## Crystals that contain cadmium: density and mean nearest-neighbour distance

The table lists the density and mean nearest-neighbour distance of 13 crystals that contain cadmium, as calculated with PBEsol in VASP. The mean atomic mass given in the table is derived from the formula, not from the calculations.

```
crystal	structure	density (g/cm³)	mean nearest-neighbour distance (Å)	mean atomic mass (u)
CdCuB4H16	Cmm2	2.217	1.2907	10.7
CdCu3O4	P3m1	6.242	1.9561	45.9
CdPbSe2O6	Pm	6.577	1.8784	57.4
Cd5SeS4	R3m	5.016	2.5360	76.9
AlGa3Cd2Se8	C2	5.129	2.4485	78.1
Cd4Se3S	P-43m	5.457	2.5770	89.8
Cd4As2S	P3m1	5.237	2.5188	90.2
CdAg2PbTeS3	Cm	5.948	2.5341	94.9
Cd3Hg3SeS5	Cm	6.333	2.5453	98.2
Cd3HgSe4	Pm	6.228	2.6393	106.7
CdPb5S6	C2/m	7.508	2.8172	111.7
CdHgTeSe	Pm	6.851	2.6944	129.9
Ta3Cd2	P4/mbm	13.682	2.7273	153.5
```

Crystals with a higher density tend to have a higher mean atomic mass as well. This tendency is not followed by CdCu3O4 and Cd4As2S. Although CdCu3O4 has the higher density (6.242 g/cm³ against 5.237 g/cm³), its mean atomic mass is lower (45.9 u against 90.2 u). Density is given by the mean atomic mass divided by the volume per atom. For Cd4As2S, the heavier atoms are more than offset by a volume per atom of 28.6 Å³, against 12.2 Å³ for CdCu3O4, so Cd4As2S is less dense than CdCu3O4. The highest density in the table is found for Ta3Cd2 (13.682 g/cm³), the lowest for CdCuB4H16 (2.217 g/cm³).